The following table gives calculated values for the gap between filled and empty levels and change in volume per atom of 13 calcium-doped crystals. All values come from r2SCAN+rVV10 calculations performed in the unnamed plane-wave code.

| crystal | crystal structure | defect | gap between filled and empty levels (eV) | change in volume (%) |
|---|---|---|---|---|
| ZnS | P6_3mc | Ca-doped, cell of 32 atoms | 2.6 | 3.038 |
| YTaO4 | C2/c | Ca-doped, cell of 24 atoms | 0.0 | 0.610 |
| InSe | R3m | Ca-doped, cell of 28 atoms | 0.0 | 0.510 |
| Hf3N4 | I-43d | Ca-doped, cell of 28 atoms | 0.0 | 1.000 |
| SnS | Pnma | Ca-doped, cell of 32 atoms | 1.1 | -0.816 |
| Mg2AlAgS4 | I-42m | Ca-doped, cell of 64 atoms | 2.9 | 0.989 |
| LiO | P6_3/mmc | Ca-doped, cell of 72 atoms | 0.0 | 3.428 |
| CdS | zinc blende | Ca-doped, cell of 32 atoms | 1.7 | 1.286 |
| PbTe | rock salt | Ca-doped, cell of 32 atoms | 1.0 | -0.220 |
| La2MgMnO6 | R-3 | Ca-doped, cell of 40 atoms | 2.7 | 2.916 |
| LiLa2FeO6 | R-3 | Ca-doped, cell of 40 atoms | 0.0 | -0.656 |
| Ba4Zr3O10 | I4/mmm | Ca-doped, cell of 34 atoms | 3.7 | -1.639 |
| Cu2ZnSnS4 | I-4 | Ca-doped, cell of 32 atoms | 0.0 | 4.497 |

The values of the gap between filled and empty levels and the change in volume per atom vary independently of each other in this table, as far as can be seen. Among the crystals in the table, Ca-doped Cu2ZnSnS4 has the largest change in volume per atom, at 4.497 %, while Ca-doped Ba4Zr3O10 has the smallest, at -1.639 %.